For 16 oxygen interstitials in crystals that contain carbon, defect formation energy and maximum shift of a host atom were computed. The method was SevenNet-l3i5, and the program was SevenNet. The table shows the results.

| crystal | crystal structure | defect | defect formation energy (eV) | max. shift of a host atom (Å) |
|---|---|---|---|---|
| Ti8C5 | R-3m | O interstitial, cell of 27 atoms | −4.69 | 0.067 |
| RuC2 | Pmmn | O interstitial, cell of 25 atoms | 0.98 | 0.114 |
| ZrC | zinc blende | O interstitial, cell of 33 atoms | −2.09 | 0.171 |
| TiTaNbC3 | Pm | O interstitial, cell of 25 atoms | 2.34 | 0.238 |
| TaNbCN | Pmm2 | O interstitial, cell of 33 atoms | 0.98 | 0.261 |
| ZrHfCN | R3m | O interstitial, cell of 29 atoms | −0.86 | 0.300 |
| HfTa4C5 | C2/m | O interstitial, cell of 31 atoms | 2.07 | 0.372 |
| TaC | NiAs type | O interstitial, cell of 37 atoms | 0.80 | 0.422 |
| HfTi2C3 | P-3m1 | O interstitial, cell of 25 atoms | 0.94 | 0.466 |
| Si7C | Amm2 | O interstitial, cell of 33 atoms | −3.02 | 0.525 |
| SiC | P6_3mc | O interstitial, cell of 49 atoms | 0.33 | 0.543 |
| ZrSiC2 | R3m | O interstitial, cell of 65 atoms | −2.42 | 0.557 |
| Si3C | Pm | O interstitial, cell of 25 atoms | −3.07 | 0.584 |
| SiSn3C4 | P-43m | O interstitial, cell of 33 atoms | −0.80 | 0.604 |
| Si2GeSnC2 | P3m1 | O interstitial, cell of 25 atoms | −1.72 | 0.680 |
| CaCN2 | R-3m | O interstitial, cell of 33 atoms | 0.45 | 0.900 |

The maximum shift of a host atom is largest for the O interstitial in CaCN2 (0.900 Å) and smallest for the O interstitial in Ti8C5 (0.067 Å). The maximum shift of a host atom varies without clear relation to the defect formation energy.

The defects carry no charge. Their energies assume atoms are exchanged with the pure elements.